### Summary of effective electron mass, effective hole mass and band gap for crystals that contain scandium

All values in the table are calculated. They cover the effective electron mass, effective hole mass and band gap of 9 crystals that contain scandium and come from LDA runs in CP2K. Relaxation of the structures had been done with PBEsol ahead of these runs.

```
crystal            electron mass (mₑ)  hole mass (mₑ)  band gap (eV)
LaScAlBiO6 (Pm)                   1.0             2.5          1.787
ScInB2O6 (R-3)                    0.7             1.5          3.995
ScGaO3 (C2/c)                     0.5             2.4          2.700
ScAl2GaO6 (R3)                    0.5             1.6          4.546
Sc3InN4 (R-3m)                    0.4             0.4          0.546
YScAl2N4 (Pmm2)                   0.3             0.4          0.667
Sc3GaN4 (R-3m)                    0.3             0.6          0.402
ScAlGa2In2N6 (Cm)                 0.2             1.1          1.349
YSc2In3N6 (Cm)                    0.2             0.6          1.348
```

On the whole, the effective electron mass is larger where the effective hole mass is larger. One exception is ScAlGa2In2N6, whose effective hole mass of 1.1 mₑ is larger than the 0.4 mₑ of Sc3InN4, whilst its effective electron mass, 0.2 mₑ, is smaller than 0.4 mₑ. The 4 crystals that contain oxygen have a mean effective electron mass of 0.7 mₑ, against 0.3 mₑ for the rest. Whether each of these crystals can actually be made is not something these calculations show. Some exist only on paper.